**The mean nearest-neighbour distance and surface energy of films with (11-20) faces**

This table lists the mean nearest-neighbour distance and surface energy of 11 films with (11-20) faces. All values were calculated with PET-OMAD-S in UPET.

| crystal | crystal structure | film | mean nearest-neighbour distance (Å) | surface energy (J/m²) |
|---|---|---|---|---|
| ZnCdTe2(11-20) | P3m1 | 9.0 Å | 2.6418 | 0.22 |
| MgZnSe2(11-20) | R3m | 12.2 Å | 2.4444 | 0.41 |
| AgSbTe2(11-20) | R-3m | 6.4 Å | 2.8695 | 0.50 |
| Ga2AsP(11-20) | P3m1 | 5.9 Å | 2.3551 | 0.70 |
| Ca2N(11-20) | R-3m | 10.7 Å | 2.2644 | 0.74 |
| Y2C(11-20) | R-3m | 5.4 Å | 2.2854 | 1.23 |
| Ni2Ge(11-20) | P6_3/mmc | 4.0 Å | 2.4111 | 1.47 |
| TiAl(11-20) | WC type | 8.6 Å | 2.6868 | 1.66 |
| Be(11-20) | hcp | 13.6 Å | 2.1881 | 2.33 |
| IrRu(11-20) | R-3m | 6.7 Å | 2.5743 | 3.20 |
| Re(11-20) | hcp | 5.5 Å | 2.5587 | 3.39 |

For AgSbTe2(11-20) the mean nearest-neighbour distance is 2.8695 Å. No crystal in the table goes above that. For Be(11-20) it is 2.1881 Å, and none goes below. Now compare surface energy and mean nearest-neighbour distance. In this table there is no clear relation between them.